The calculations used r2SCAN+D3(BJ)-ATM in the unnamed plane-wave code and cover 8 crystals of the CsCl type. For each, the table gives the density and lattice parameter a.

```
crystal  density (g/cm³)  a (Å)
ThBi               12.14  3.922
ZnAg                9.39  3.130
LaMg                4.40  3.949
ThAs               10.61  3.636
ThSb               10.31  3.848
ThP                 9.82  3.543
ThSn               10.10  3.864
NbW                13.75  3.221
```

The lattice parameter a is largest for LaMg and smallest for ZnAg. The data give no clear sign that the lattice parameter a depends on the density. The lattice parameter a increases steadily along the series ThP 3.543 Å, ThAs 3.636 Å, ThSb 3.848 Å, ThBi 3.922 Å, in which a single element moves down its group. Averaged over the 5 crystals that contain thorium, the lattice parameter a is 3.763 Å, against 3.433 Å for the rest.